Crystals of the NiAs type: lattice parameter a, Fermi velocity and formation energy from calculations

For 16 crystals of the NiAs type we calculated the lattice parameter a, Fermi velocity and formation energy with LDA in GPAW, and the table collects the results.

| crystal | a (Å) | mean Fermi velocity (×10⁵ m/s) | formation energy (eV/atom) |
|---|---|---|---|
| NbS | 3.2324 | 5.291 | -1.2552 |
| VS | 3.1022 | 3.747 | -1.1702 |
| TaS | 3.2058 | 5.986 | -1.0098 |
| TiGe | 3.4904 | 3.036 | -0.4771 |
| PtGe | 3.7901 | 7.958 | -0.4619 |
| CoB | 3.1047 | 5.489 | -0.3782 |
| AlRu | 2.8143 | 4.473 | -0.3464 |
| PdSe | 3.8028 | 4.765 | -0.2955 |
| GaP | 3.5454 | 7.805 | -0.0313 |
| GaAs | 3.6711 | 9.102 | -0.0295 |
| InAs | 3.9215 | 8.042 | -0.0237 |
| CoPt | 2.6532 | 3.618 | 0.0179 |
| CoBi | 3.9349 | 4.482 | 0.1005 |
| CoPd | 2.6237 | 3.326 | 0.1306 |
| CoCu | 2.4324 | 3.105 | 0.1487 |
| CoAg | 2.6396 | 2.869 | 0.4702 |

The lattice parameter a spans from 2.4324 Å for CoCu up to 3.9349 Å for CoBi. As a rough pattern, crystals with a larger lattice parameter a also tend to have a higher Fermi velocity, though not every pair follows it. One pair that breaks the pattern is TiGe and AlRu. The lattice parameter a of TiGe is 3.4904 Å and that of AlRu is 2.8143 Å, yet the Fermi velocity of TiGe, 3.036 ×10⁵ m/s, is lower than the 4.473 ×10⁵ m/s of AlRu. For TiGe and GaP the lattice parameter a is almost equal, 3.4904 Å versus 3.5454 Å. The Fermi velocity is not: 3.036 ×10⁵ m/s versus 7.805 ×10⁵ m/s.